### Mean nearest-neighbour distance and minimum direct gap of sheets that contain sulfur from calculation

The table below lists the mean nearest-neighbour distance and minimum direct gap of 8 sheets that contain sulfur. I calculated all values with PBE+D3 in SIESTA.

```
crystal                 form  mean nearest-neighbour distance (Å)  minimum direct gap (eV)
Bi2S3     parallel, S over S                                2.815                     1.02
Sb4SeS5             3 layers                                2.750                     0.24
Sb2S3               3 layers                                2.746                     0.38
Sn4Se3S5        single layer                                2.654                     1.03
In2S3           single layer                                2.609                     1.23
LaBiS2O             2 layers                                2.544                     0.67
GaInS2          single layer                                2.471                     2.04
ZnGa2S4         single layer                                2.306                     1.44
```

I find the largest mean nearest-neighbour distance for Bi2S3, 2.815 Å, and the smallest for ZnGa2S4, 2.306 Å. On the whole, the minimum direct gap is smaller where the mean nearest-neighbour distance is larger, though not in every case. Compare Bi2S3 with Sb2S3. Although Bi2S3 has the larger mean nearest-neighbour distance, 2.815 Å against 2.746 Å, its minimum direct gap of 1.02 eV is larger than that of Sb2S3, 0.38 eV.